# Crystals that contain lead: shear modulus, mean nearest-neighbour distance and density

I calculated the shear modulus, mean nearest-neighbour distance and density of 12 crystals that contain lead with rVV10, using the unnamed plane-wave code, and put the results in the table below. The mean atomic mass column comes straight from the chemical formula, not from the calculations.

```
crystal          structure  shear modulus (GPa)  mean atomic mass (u)  mean nearest-neighbour distance (Å)  density (g/cm³)
PbTe             rock salt                24.10                 167.4                               3.2984             7.75
PbSe                I4/mmm                27.37                 143.1                               3.1162             7.81
SnPb3Se4              C2/m                13.67                 132.0                               2.8128             6.86
GePb3Se4              R-3m                13.18                 126.3                               2.7330             6.79
ZnPbTeSe               R3m                 9.64                 119.8                               2.7386             6.00
GePbI2Br2             P2/m                 9.09                 115.6                               2.9869             5.33
Sc2PbTe4              R-3m                17.08                 115.4                               2.9972             5.94
PbAs2Te2Se2           R-3m                23.93                 110.0                               2.9182             6.40
PbSb2Te2S2            R-3m                21.95                 110.0                               3.0024             6.09
ZnPb2H6             P2_1/c                 9.50                  54.0                               1.8448             5.90
PbH9C3I             P2_1/m                 4.69                  27.1                               1.3237             3.47
PbH22C16Br6N2F2        P-1                 3.62                  19.7                               1.3423             2.64
```

PbSe has the highest shear modulus in the table at 27.37 GPa, and PbH22C16Br6N2F2 has the lowest shear modulus at 3.62 GPa. I see a tendency for a higher density to come with a higher shear modulus, with a few entries that don't follow it. I'd point to SnPb3Se4 and PbAs2Te2Se2 as one exception. The density is 6.86 g/cm³ for SnPb3Se4 and 6.40 g/cm³ for PbAs2Te2Se2, while the shear modulus is 13.67 GPa for SnPb3Se4 and 23.93 GPa for PbAs2Te2Se2, so the shear modulus of SnPb3Se4 is lower despite its higher density. I also see this with GePb3Se4 compared to Sc2PbTe4. The density of GePb3Se4 is higher, 6.79 g/cm³ against 5.94 g/cm³, while its shear modulus is lower, 13.18 GPa against 17.08 GPa. Taking only the 3 crystals that contain hydrogen, the average shear modulus is 5.94 GPa. The remaining crystals average 17.78 GPa. With a density of 6.00 g/cm³ for ZnPbTeSe and 6.09 g/cm³ for PbSb2Te2S2, the two are close, yet the shear modulus comes out at 9.64 GPa and 21.95 GPa.